Calculated formation energy and density of states near the Fermi level for crystals that contain ruthenium

This table covers 7 crystals that contain ruthenium. For each, the formation energy and density of states near the Fermi level were computed with PBEsol. Quantum ESPRESSO 7.5 was used. Calculations of this kind do not show whether all of these crystals can be made. Some of them exist only on paper.

```
crystal           formation energy (eV/atom)  DOS within 0.2 eV of the Fermi level (states/eV per atom)
La2AlRuO6 (R-3)                       -2.780                                                       0.45
MnRuP2 (P2_1/m)                       -0.705                                                       0.57
ZrRu (CsCl type)                      -0.639                                                       0.30
TiRuMo2N2 (Imm2)                      -0.600                                                       0.54
TaCoIrRu (Pmmm)                       -0.381                                                       0.87
NiRu5 (P-6m2)                          0.050                                                       0.95
CoRu3Mo3 (R3m)                         0.189                                                       1.15
```

Of all entries, the formation energy of CoRu3Mo3 is highest (0.189 eV/atom). That of La2AlRuO6 is lowest (-2.780 eV/atom). Crystals with a higher density of states near the Fermi level mostly have a higher formation energy as well. This is a tendency, not a strict rule. One exception is La2AlRuO6 compared with ZrRu: La2AlRuO6 has the higher density of states near the Fermi level of the two (0.45 states/eV per atom against 0.30 states/eV per atom), yet its formation energy is lower (-2.780 eV/atom against -0.639 eV/atom).